## Elastic constant C13, bulk modulus and longitudinal speed of sound of crystals that contain niobium

For 12 crystals that contain niobium, we calculated the elastic constant C13, bulk modulus and longitudinal speed of sound with PET-MAD-S 1.6 in UPET, and the results are collected in the table below.

```
crystal     structure  C13 (GPa)  bulk modulus (GPa)  longitudinal speed of sound (km/s)
NbAl5           P-3m1      72.04               98.61                                5.72
Nb4Ru2CN        P-3m1     184.92              231.16                                5.88
NbAl6W         P4/mmm      49.96              135.08                                6.49
Nb2AsP          P-6m2     114.36              162.99                                6.53
NbAlC             R3m     129.50              161.18                                6.95
Ti3Nb2Al11       P4mm      70.14              108.44                                6.98
ZrTaNb2N4        P3m1      90.43              243.57                                7.29
TiNb3WC5          R3m     190.12              264.14                                7.30
NbC         NiAs type     201.51              304.25                                8.12
NbVC2          P4/mmm      92.33              252.95                                8.22
Nb2V3C5        I4/mmm      95.27              250.54                                8.27
Ti2NbCN2       I4/mmm     109.67              260.87                                8.75
```

Among the crystals listed, the highest longitudinal speed of sound is found for Ti2NbCN2, at 8.75 km/s, while NbAl5 has the lowest, at 5.72 km/s. A higher bulk modulus is, for most entries, accompanied by a higher longitudinal speed of sound. Exceptions do occur. Nb4Ru2CN has a higher bulk modulus than Ti3Nb2Al11 (231.16 GPa against 108.44 GPa), yet its longitudinal speed of sound is lower (5.88 km/s against 6.98 km/s).